Minimum optical phonon frequency, volume per atom and maximum zone-centre phonon frequency without LO shift for crystals of space group Pm-3m

Listed: minimum optical phonon frequency, volume per atom and maximum zone-centre phonon frequency without LO shift of 19 crystals of space group Pm-3m. All values were calculated with MACE-MPA-0 in MACE.

\begin{tabular}{lrrr}
\hline
crystal & min. optical phonon at Γ (cm⁻¹) & volume per atom (Å³) & max. phonon at Γ, no LO shift (cm⁻¹) \\
\hline
Pb3PN & -235 & 24.4 & 79.33 \\
Ga3InB & -35 & 18.1 & 344.18 \\
Cr4CN3 & -135 & 8.2 & 350.91 \\
Hf3VN4 & 95 & 11.1 & 455.69 \\
Co3InN & 104 & 11.3 & 311.20 \\
Ca3PbO & 82 & 23.6 & 250.30 \\
TaNb3C4 & 129 & 11.4 & 533.55 \\
Ti3NiSi8 & -121 & 16.4 & 407.13 \\
Ti3AlC & 180 & 14.3 & 558.30 \\
Ca3PN & 106 & 21.3 & 363.04 \\
Nb3MoN4 & -215 & 11.0 & 361.25 \\
ThB6 & 131 & 9.9 & 1335.07 \\
Ca3GeO & 105 & 21.9 & 316.94 \\
CeB6 & 191 & 10.0 & 1316.75 \\
MgNi3C & 119 & 11.1 & 503.34 \\
Sr3SbN & 62 & 28.3 & 198.23 \\
NiRu3Si8 & 55 & 14.8 & 350.43 \\
Ca3SnO & 111 & 23.1 & 273.17 \\
Ca3SiO & 103 & 21.7 & 335.71 \\
\hline
\end{tabular}

The maximum zone-centre phonon frequency without LO shift of ThB6, 1335.07 cm⁻¹, is the highest maximum zone-centre phonon frequency without LO shift in the table. At the other end stands Pb3PN with 79.33 cm⁻¹. A tendency is seen for the volume per atom to be smaller in crystals whose maximum zone-centre phonon frequency without LO shift is higher. Ti3AlC and Cr4CN3 run against this. Ti3AlC has the higher maximum zone-centre phonon frequency without LO shift (558.30 cm⁻¹ against 350.91 cm⁻¹), but its volume per atom, 14.3 Å³, is larger than the 8.2 Å³ of Cr4CN3. The tendency is also not followed by Ca3PN when compared with Co3InN. Although a higher maximum zone-centre phonon frequency without LO shift is recorded for Ca3PN (363.04 cm⁻¹, against 311.20 cm⁻¹ for Co3InN), its volume per atom of 21.3 Å³ is larger than that of Co3InN, which is 11.3 Å³. Mean maximum zone-centre phonon frequency without LO shift: 998.67 cm⁻¹ for the 3 crystals that contain boron, 353.03 cm⁻¹ for all others. A clear difference in the volume per atom (21.3 Å³ against 11.0 Å³) is found between Ca3PN and Nb3MoN4, despite almost equal maximum zone-centre phonon frequencies without LO shift (363.04 cm⁻¹ against 361.25 cm⁻¹).

A negative value in the phonon frequency table is to be read as an imaginary frequency. This means the structure is not stable as given.